### Calculated formation energy, density and maximum zone-centre phonon frequency without LO shift of crystals that contain lead

The following table gives calculated values of formation energy, density and maximum zone-centre phonon frequency without LO shift for 9 crystals that contain lead. The calculations were carried out in SevenNet at the SevenNet-0 level.

```
crystal             formation energy (eV/atom)  density (g/cm³)  max. phonon at Γ, no LO shift (cm⁻¹)
Cd3PbS4 (R3m)                          −0.5773            4.958                                 269.4
Ti2NbPbO6 (R32)                        −2.2536            6.929                                 583.4
GePb3S4 (P4/mmm)                       −0.4101            6.655                                 254.5
ZrRuPb2O6 (P4/mmm)                     −1.6622            8.385                                 635.6
Au2PbAsP (Amm2)                        −0.0814            9.790                                 367.5
Sr2ZrPbO6 (I4/m)                       −2.4920            6.369                                 706.1
CaZr2PbO6 (P4/mmm)                     −2.7560            5.973                                 778.9
Si3Sn6Pb (Cm)                           0.1809            5.240                                 396.0
La2FeMoPb2 (P-4m2)                     −0.0168            9.063                                 147.8
```

The formation energy of Si3Sn6Pb, 0.1809 eV/atom, is the highest in the set, whereas that of CaZr2PbO6, −2.7560 eV/atom, is the lowest. A general tendency emerges from the data, in that a lower maximum zone-centre phonon frequency without LO shift is usually found in crystals with a higher formation energy. One pair that departs from this trend is Si3Sn6Pb and GePb3S4. Although the formation energy of Si3Sn6Pb is higher (0.1809 eV/atom compared with −0.4101 eV/atom), its maximum zone-centre phonon frequency without LO shift of 396.0 cm⁻¹ is higher than the 254.5 cm⁻¹ found for GePb3S4. If only the 4 crystals that contain oxygen are considered, the average formation energy is −2.2910 eV/atom, whereas the other crystals give an average of −0.1809 eV/atom.